The ionisation energy and minimum direct gap of 6 films with (10-10) faces that contain carbon follow, all computed in GPAW with PBE. The crystal structures come from an earlier relaxation with PBEsol.

| crystal | crystal structure | film | ionisation energy (eV) | minimum direct gap (eV) |
|---|---|---|---|---|
| SiC(10-10) | P6_3mc | 8.0 Å, H-capped | 5.04 | 2.747 |
| Al5GaSeC3S2(10-10) | – | 10 Å, Ga at the surface | 4.93 | 1.488 |
| Al5InSeC3S2(10-10) | – | 10 Å, In at the surface | 4.43 | 0.949 |
| Al6SeC3S2(10-10) | – | 10 Å, Al at the surface | 4.72 | 1.574 |
| ZrSiC2(10-10) | P6_3mc | 8.5 Å | 3.11 | 0.417 |
| ScAl5SeC3S2(10-10) | – | 10 Å, Sc at the surface | 3.35 | 1.544 |

Of all entries, ZrSiC2(10-10) shows the smallest minimum direct gap, 0.417 eV, and SiC(10-10) the largest minimum direct gap, 2.747 eV. Sorting by minimum direct gap roughly sorts by ionisation energy too: the larger the minimum direct gap, the higher the ionisation energy, on the whole. Exceptions exist, among them Al6SeC3S2(10-10) and Al5GaSeC3S2(10-10). The minimum direct gap of Al6SeC3S2(10-10) is larger (1.574 eV versus 1.488 eV), while its ionisation energy is lower (4.72 eV versus 4.93 eV).